### Crystals of space group C2/m: formation energy and mean nearest-neighbour distance

The table lists the formation energy and mean nearest-neighbour distance of 8 crystals of space group C2/m, calculated with PBEsol in VASP 6.6.1. The calculations do not produce the mean atomic mass. It follows from the formula.

| crystal | mean atomic mass (u) | formation energy (eV/atom) | mean nearest-neighbour distance (Å) |
|---|---|---|---|
| Ca2Nb2O7 | 34 | −3.02 | 1.9350 |
| Rb2TeO3 | 58 | −1.53 | 2.2075 |
| Hf2CrN3 | 75 | −1.47 | 2.1537 |
| HfMoAs2O2 | 76 | −1.42 | 2.1538 |
| BiTeSe | 139 | −0.21 | 2.8213 |
| Ge6Te3Se2S | 84 | −0.15 | 2.7865 |
| CoNi4 | 59 | 0.00 | 2.4394 |
| Al5Sn | 42 | 0.08 | 2.8460 |

The formation energy and the mean nearest-neighbour distance tend to rise together: a higher formation energy usually comes with a larger mean nearest-neighbour distance. Compare CoNi4 with BiTeSe: the formation energy is 0.00 eV/atom for CoNi4 and −0.21 eV/atom for BiTeSe, while the mean nearest-neighbour distance is 2.4394 Å and 2.8213 Å. So the crystal with the higher formation energy here has the smaller mean nearest-neighbour distance.